# The surface energy, electron affinity, band gap and mean nearest-neighbour distance of films with (10-10) faces

The surface energy, electron affinity, band gap and mean nearest-neighbour distance of 11 films with (10-10) faces were calculated with PBE by means of the unnamed code. The values are reported in the table below.

| crystal | crystal structure | film | surface energy (J/m²) | electron affinity (eV) | band gap (eV) | mean nearest-neighbour distance (Å) |
|---|---|---|---|---|---|---|
| SiO2(10-10) | P3_121 | 7.2 Å | 2.39 | 5.441 | 2.0 | 1.57 |
| AlN(10-10) | wurtzite | 5.4 Å | 1.97 | 3.119 | 2.5 | 1.80 |
| InN(10-10) | wurtzite | 15.5 Å | 1.19 | 4.972 | 0.2 | 2.14 |
| ZnS(10-10) | P6_3mc | 11.1 Å | 0.73 | 4.201 | 0.9 | 2.27 |
| GaP(10-10) | wurtzite | 6.7 Å | 0.62 | 3.774 | 1.6 | 2.32 |
| AlInCu2O4(10-10) | P-3m1 | 5.4 Å | 0.52 | 4.409 | 0.6 | 1.88 |
| GaAs(10-10) | wurtzite | 17.5 Å | 0.48 | 4.252 | 0.6 | 2.46 |
| SnPb2Te2Se(10-10) | P-3m1 | 7.8 Å | 0.28 | 4.034 | 0.7 | 2.98 |
| Mg6Te2SeS3(10-10) | P31m | 19.2 Å | 0.28 | 3.512 | 2.4 | 2.51 |
| CdPbTe2(10-10) | R-3m | 6.5 Å | 0.20 | 4.098 | 0.6 | 2.91 |
| Na3LiI4(10-10) | R-3m | 3.9 Å | 0.17 | 2.628 | 2.9 | 2.87 |

A tendency is seen for the electron affinity to decrease as the band gap increases: crystals with a larger band gap mostly show a smaller electron affinity. An exception is provided by SiO2(10-10) and CdPbTe2(10-10). The band gap is larger for SiO2(10-10), at 2.0 eV compared with 0.6 eV, yet the electron affinity of SiO2(10-10) is larger, at 5.441 eV compared with 4.098 eV. The electron affinity ranges from 2.628 eV for Na3LiI4(10-10) to 5.441 eV for SiO2(10-10).